Maximum atomic spin moment and density of states near the Fermi level of point defects in crystals that contain nickel

Below you'll find maximum atomic spin moment and density of states near the Fermi level for 9 point defects in crystals that contain nickel. These are calculated values. I used SIESTA 5.4.2 with PBE. I didn't relax the structures with the method used here. They had been relaxed with PBEsol beforehand.

| crystal | crystal structure | defect | max. spin moment of an atom (μB) | DOS within 0.4 eV of the Fermi level (states/eV per atom) |
|---|---|---|---|---|
| Al2NiO4 | spinel | Sb-doped, cell of 28 atoms | 1.463 | 0.286 |
| CoNi3Si4 | Pm | Co-on-Si antisite (site 1 of 4), cell of 32 atoms | 1.697 | 0.416 |
| CaZnNiP2 | I-4m2 | Fe-doped, cell of 25 atoms | 1.537 | 0.424 |
| FeNiB2 | Amm2 | B vacancy (site 2 of 2), cell of 23 atoms | 1.466 | 0.477 |
| FeNiPdPt | Pmmm | 12.5% Ga | 3.132 | 0.824 |
| FeNi2 | I4/mmm | 20% Co | 2.682 | 0.941 |
| Fe2CoNi2 | I4mm | 25% Al | 2.374 | 1.074 |
| Co3Ni3Pt2 | Pmmm | 16.7% Pd | 1.858 | 1.186 |
| Ni5Pt2 | R-3m | 5% Fe | 3.055 | 1.318 |

Of all these crystals, Ni5Pt2 with 5% Fe has the highest density of states near the Fermi level and Sb-doped Al2NiO4 the lowest. The values are 1.318 states/eV per atom and 0.286 states/eV per atom. Crystals with a higher density of states near the Fermi level mostly have a larger maximum atomic spin moment as well. It's a tendency, not a rule. The trend breaks for Co3Ni3Pt2 with 16.7% Pd and FeNiPdPt with 12.5% Ga. Their densities of states near the Fermi level are 1.186 states/eV per atom and 0.824 states/eV per atom, their maximum atomic spin moments 1.858 μB and 3.132 μB. So Co3Ni3Pt2 with 16.7% Pd has the higher density of states near the Fermi level but a smaller maximum atomic spin moment. The mean density of states near the Fermi level is 1.109 states/eV per atom for the 3 crystals that contain platinum. For all others it is 0.603 states/eV per atom.